**Computed longitudinal speed of sound, transverse speed of sound and mean nearest-neighbour distance for crystals of space group P6_3mc**

For this table we took 13 crystals of space group P6_3mc and ran MACE-MPA-0 calculations in MACE to get their longitudinal speed of sound, transverse speed of sound and mean nearest-neighbour distance. The mean atomic mass in the table was not a calculated result. It followed directly from the formula.

| crystal | longitudinal speed of sound (km/s) | transverse speed of sound (km/s) | mean atomic mass (u) | mean nearest-neighbour distance (Å) |
|---|---|---|---|---|
| NdAuPb | 3.1 | 1.722 | 182.80 | 2.976 |
| BaIn2SbP | 3.5 | 1.916 | 103.94 | 2.912 |
| SrIn2SbP | 3.6 | 1.971 | 94.00 | 2.864 |
| CaIn2SbP | 3.7 | 2.015 | 84.49 | 2.825 |
| MgIn2SbP | 3.6 | 1.703 | 81.34 | 2.774 |
| WSiC2 | 5.6 | 3.087 | 58.99 | 1.922 |
| TaSiC2 | 5.5 | 2.524 | 58.26 | 1.942 |
| HfSiC2 | 5.2 | 1.927 | 57.65 | 1.989 |
| TiAlMoC | 7.7 | 4.316 | 45.70 | 2.259 |
| AlInCO | 6.8 | 3.496 | 42.45 | 2.008 |
| SrCaMg4 | 4.9 | 2.856 | 37.49 | 3.330 |
| NbSiC2 | 6.4 | 3.250 | 36.25 | 1.973 |
| Li6MgO4 | 7.6 | 3.843 | 11.81 | 1.925 |

Of all the crystals, TiAlMoC had the highest transverse speed of sound, 4.316 km/s, and MgIn2SbP had the lowest transverse speed of sound, 1.703 km/s. There was a rough trend: a higher transverse speed of sound tended to come with a higher longitudinal speed of sound. CaIn2SbP and HfSiC2 were among the cases that broke the trend. With 2.015 km/s, CaIn2SbP had a transverse speed of sound that was higher than the 1.927 km/s of HfSiC2, and still its longitudinal speed of sound of 3.7 km/s was lower than the 5.2 km/s of HfSiC2. When we split the table, the 4 crystals that contain phosphorus averaged a transverse speed of sound of 1.901 km/s and the rest one of 3.002 km/s. Down the group, MgIn2SbP 1.703 km/s, CaIn2SbP 2.015 km/s, SrIn2SbP 1.971 km/s, BaIn2SbP 1.916 km/s, the transverse speed of sound went up at some steps and down at others.